**Table of density of states near the Fermi level, surface energy and mean nearest-neighbour distance for films with (010) faces**

Below are the density of states near the Fermi level, surface energy and mean nearest-neighbour distance of 15 films with (010) faces, all calculated with r2SCAN in the unnamed code.

```
crystal         crystal structure    film  DOS within 0.2 eV of the Fermi level (states/eV per atom)  surface energy (J/m²)  mean nearest-neighbour distance (Å)
TiTaAl4(010)                 Amm2   7.8 Å                                                       0.46                   1.93                                 2.74
TaW3Mo(010)                  Fmm2   6.7 Å                                                       0.83                   3.34                                 2.71
TiAl(010)                    C2/m  10.2 Å                                                       0.65                   2.01                                 2.70
Y2AlRe2Sb(010)               Amm2   8.4 Å                                                       0.54                   1.70                                 2.69
WMo(010)                     Imma   8.9 Å                                                       0.71                   3.29                                 2.67
TiW(010)                     Cmmm   9.0 Å                                                       1.39                   2.62                                 2.67
Ba6NO3F2(010)                C2/m   5.9 Å                                                       0.34                   0.50                                 2.58
MoAs2(010)                   C2/m   4.9 Å                                                       0.59                   1.50                                 2.56
Al3CoRhRu(010)               Amm2   6.2 Å                                                       0.63                   2.46                                 2.50
AlCu(010)                    C2/m   4.0 Å                                                       0.42                   1.41                                 2.48
TiNiGe2(010)               Pmn2_1  11.8 Å                                                       0.50                   1.16                                 2.46
Al5Ni2Cu3(010)                 Cm   6.0 Å                                                       0.46                   1.69                                 2.42
VCrAs2(010)                Pmc2_1  12.3 Å                                                       0.62                   2.22                                 2.37
NiPtSi2(010)               Pmc2_1  22.9 Å                                                       0.36                   2.19                                 2.32
HfTiNbN3(010)                Imm2   8.7 Å                                                       0.35                   1.56                                 2.14
```

In terms of density of states near the Fermi level, the range runs from 0.34 states/eV per atom for Ba6NO3F2(010) up to 1.39 states/eV per atom for TiW(010). Where the surface energy is higher, the density of states near the Fermi level tends to be higher too. Against this, NiPtSi2(010) has a higher surface energy than MoAs2(010) (2.19 J/m² against 1.50 J/m²), while its density of states near the Fermi level is lower: 0.36 states/eV per atom against 0.59 states/eV per atom. A mean density of states near the Fermi level of 0.98 states/eV per atom holds for the 3 crystals that contain tungsten, compared with 0.49 states/eV per atom for the others.